Table of electronic permittivity, minimum direct gap, birefringence and Debye temperature: crystals that contain barium

This entry records electronic permittivity, minimum direct gap, birefringence and Debye temperature for 10 crystals that contain barium. None of the values are measured: each comes from a PBEsol calculation in the unnamed plane-wave code.

```
crystal             electronic relative permittivity  minimum direct gap (eV)  birefringence, extraordinary less ordinary index  elastic Debye temperature (K)
Ba5Br8Cl2 (P4/n)                                 3.5                     4.34                                            -0.037                         161.64
Ba2CuO2F (R-3m)                                  3.7                     2.25                                            -0.137                         197.13
BaWO4 (I4_1/a)                                   3.5                     4.75                                             0.003                         259.39
Ba2SrF6 (P-3m1)                                  2.4                     6.77                                             0.000                         300.58
BaTiO3 (R3m)                                     6.0                     2.63                                            -0.090                         445.81
Ba3HfSn2O9 (P-3m1)                               4.7                     2.90                                            -0.002                         490.21
Ba3TiSn2O9 (P-3m1)                               5.2                     2.96                                            -0.009                         530.65
Ba3Zr2TiO9 (P-3m1)                               5.4                     2.75                                            -0.003                         554.24
Ba2ZrGeO6 (P4/mmm)                               5.1                     2.06                                            -0.028                         555.13
Ba2TiSiO6 (Fm-3m)                                5.6                     2.36                                             0.000                         643.16
```

Electronic permittivity and Debye temperature broadly go together here: a higher electronic permittivity usually comes with a higher Debye temperature. BaTiO3 goes against this: its electronic permittivity is higher than that of Ba2ZrGeO6 (6.0 against 5.1), yet its Debye temperature is lower (445.81 K against 555.13 K). The Debye temperature is highest for Ba2TiSiO6 (643.16 K) and lowest for Ba5Br8Cl2 (161.64 K).